# Densities of states at the Fermi level of crystals that contain tellurium

This table lists the densities of states at the Fermi level of 8 crystals that contain tellurium, calculated with r2SCAN in the unnamed plane-wave code. All calculations start from structures previously relaxed with rVV10. The mean atomic mass is not a calculated result. It follows directly from the chemical formula.

```
crystal            mean atomic mass (u)  DOS at the Fermi level (states/eV per atom)
ZrTe2 (CdI2 type)                115.47                                        0.206
WTe2 (CdI2 type)                 146.35                                        0.305
Ga2Ge2Te5 (P-3m1)                102.52                                        0.331
GaInGe2Te5 (P3m1)                107.53                                        0.351
ReMoTe4 (P-6m2)                  132.09                                        0.360
ScGaGe2Te5 (P3m1)                 99.77                                        0.386
VGe2SbTe5 (P3m1)                 106.22                                        0.454
NbWTe2S2 (P3m1)                   99.34                                        0.789
```

Across the table, the density of states at the Fermi level mostly falls as the mean atomic mass rises, though not in every case. One case that departs from this is ReMoTe4, whose mean atomic mass of 132.09 u exceeds the 102.52 u of Ga2Ge2Te5, while its density of states at the Fermi level of 0.360 states/eV per atom is higher than the 0.331 states/eV per atom of Ga2Ge2Te5. ScGaGe2Te5 and NbWTe2S2 have nearly the same mean atomic mass (99.77 u and 99.34 u) but clearly different values of the density of states at the Fermi level (0.386 states/eV per atom and 0.789 states/eV per atom). Of the crystals listed, NbWTe2S2 has the highest density of states at the Fermi level (0.789 states/eV per atom) and ZrTe2 the lowest (0.206 states/eV per atom).